The table lists Debye temperature, shear modulus, Poisson's ratio and density for 17 crystals that contain rhodium. We compute every value with PET-OMat-S, running UPET.

\begin{tabular}{lrrrrr}
\hline
crystal & structure & elastic Debye temperature (K) & shear modulus (GPa) & Poisson's ratio & density (g/cm³) \\
\hline
NiCuRh4S8 & F-43m & 300.40 & 29.26 & 0.380 & 5.593 \\
Rh4SiAs & R-3m & 353.50 & 64.10 & 0.349 & 9.354 \\
TiAl2Rh & R-3m & 363.75 & 40.31 & 0.346 & 5.488 \\
AlRh & NiAs type & 405.29 & 65.76 & 0.321 & 7.584 \\
Sc4FeCo3Rh4 & P2/m & 358.90 & 53.29 & 0.321 & 7.484 \\
Al2CoRh & C2/m & 430.14 & 62.88 & 0.318 & 6.708 \\
Al3NiCuRh & Amm2 & 442.11 & 63.45 & 0.317 & 6.532 \\
AlCo2Rh & Immm & 443.00 & 78.58 & 0.313 & 8.292 \\
Al2NiRh & P4/mmm & 461.92 & 73.53 & 0.313 & 6.984 \\
Al3NiRhIr & P4mm & 432.07 & 86.07 & 0.303 & 9.179 \\
Nb5VCoRh & Pmm2 & 418.32 & 87.63 & 0.303 & 8.614 \\
Ni3RhRu & Cm & 453.97 & 102.57 & 0.301 & 10.477 \\
CoNiRhRu & Pc & 450.41 & 105.44 & 0.293 & 10.598 \\
Sc4Fe3CoRh4 & P2/m & 370.73 & 56.65 & 0.289 & 7.333 \\
TaNbRh6 & P4/mmm & 454.30 & 142.15 & 0.258 & 12.518 \\
RhRu11 & Amm2 & 520.55 & 173.79 & 0.252 & 12.193 \\
Co2NiRhRu & Cm & 454.50 & 104.41 & 0.241 & 10.479 \\
\hline
\end{tabular}

The table shows a clear tendency. Crystals whose density is higher mostly have a shear modulus that is higher too. Take Rh4SiAs and AlCo2Rh. The density of Rh4SiAs is higher, 9.354 g/cm³ against 8.292 g/cm³, but its shear modulus, 64.10 GPa, is lower than that of AlCo2Rh, 78.58 GPa. Another pair that doesn't fit is Sc4FeCo3Rh4 and Al3NiCuRh. If you put their numbers side by side, the density is 7.484 g/cm³ for Sc4FeCo3Rh4 and 6.532 g/cm³ for Al3NiCuRh, so Sc4FeCo3Rh4 has the higher density. The shear modulus, though, is 53.29 GPa for Sc4FeCo3Rh4 and 63.45 GPa for Al3NiCuRh, which makes it lower for Sc4FeCo3Rh4.